For 13 films that contain iron, the table gives the mean nearest-neighbour distance and surface energy as obtained from EAM calculations carried out with LAMMPS.

| crystal | crystal structure | film | mean nearest-neighbour distance (Å) | surface energy (J/m²) |
|---|---|---|---|---|
| Fe2Ni(10-10) | P-3m1 | 10.5 Å | 2.378 | 1.77 |
| Fe4Ni(110) | I4/m | 4.4 Å | 2.427 | 1.80 |
| Fe5Ni(100) | Cmmm | 4.0 Å | 2.432 | 1.50 |
| Fe3Co2Ni(100) | Cmmm | 7.8 Å | 2.435 | 1.69 |
| FeCo(010) | Cmmm | 12.0 Å | 2.437 | 1.77 |
| Fe3Co(010) | Immm | 7.9 Å | 2.445 | 1.61 |
| Fe2CoPd(110) | P4/mmm | 3.8 Å | 2.461 | 1.76 |
| FeNi2Pt(110) | Pmmm | 8.3 Å | 2.475 | 2.19 |
| FeCo3(111) | Cu3Au type | 6.0 Å | 2.487 | 1.81 |
| Fe3Pt(111) | Cu3Au type | 8.5 Å | 2.489 | 2.09 |
| FeNi2Pd2Pt(100) | C2 | 4.3 Å | 2.525 | 1.78 |
| FeCo2Pd2(100) | C2/m | 10.9 Å | 2.533 | 1.97 |
| Fe4CoPt5(110) | P4/mmm | 7.6 Å | 2.573 | 2.65 |

If the crystals are compared in pairs, the one with the larger mean nearest-neighbour distance mostly has the higher surface energy too. Fe3Co(010) and Fe4Ni(110) go against this trend. Fe3Co(010) has the larger mean nearest-neighbour distance of the two (2.445 Å against 2.427 Å), yet its surface energy, 1.61 J/m², is lower than that of Fe4Ni(110), 1.80 J/m².